# Calculated densities of states near the Fermi level of crystals that contain phosphorus

Using VASP at the TPSS level, we obtain the densities of states near the Fermi level for 7 crystals that contain phosphorus. The table below summarizes them. We take the crystal structures from relaxations carried out beforehand with rev-vdW-DF2. The mean atomic mass does not come from the calculations. It follows directly from the formula.

| crystal | structure | mean atomic mass (u) | DOS within 0.2 eV of the Fermi level (states/eV per atom) |
|---|---|---|---|
| Ni2AsPSe6 | Cm | 69.71 | 0.71 |
| In2PN | P-3m1 | 68.66 | 0.39 |
| InBPN | P3m1 | 42.65 | 0.37 |
| Ga2PN | P-3m1 | 46.11 | 0.33 |
| Al2PN | P-3m1 | 24.74 | 0.30 |
| B2PN | P-3m1 | 16.65 | 0.28 |
| AlBPN | P3m1 | 20.69 | 0.20 |

For the density of states near the Fermi level, Ni2AsPSe6 marks the upper end of the table at 0.71 states/eV per atom, and AlBPN marks the lower end at 0.20 states/eV per atom. As a rule, though not without exception, the crystals with the higher density of states near the Fermi level also show the higher mean atomic mass.

Compare InBPN with Ga2PN. The density of states near the Fermi level of InBPN is higher (0.37 states/eV per atom against 0.33 states/eV per atom), while its mean atomic mass is lower (42.65 u against 46.11 u). The series B2PN 0.28 states/eV per atom, Al2PN 0.30 states/eV per atom, Ga2PN 0.33 states/eV per atom, In2PN 0.39 states/eV per atom changes only one element, moving down its group, and the density of states near the Fermi level grows at each step. The mean density of states near the Fermi level is 0.28 states/eV per atom among the 3 crystals that contain boron and 0.43 states/eV per atom among the others.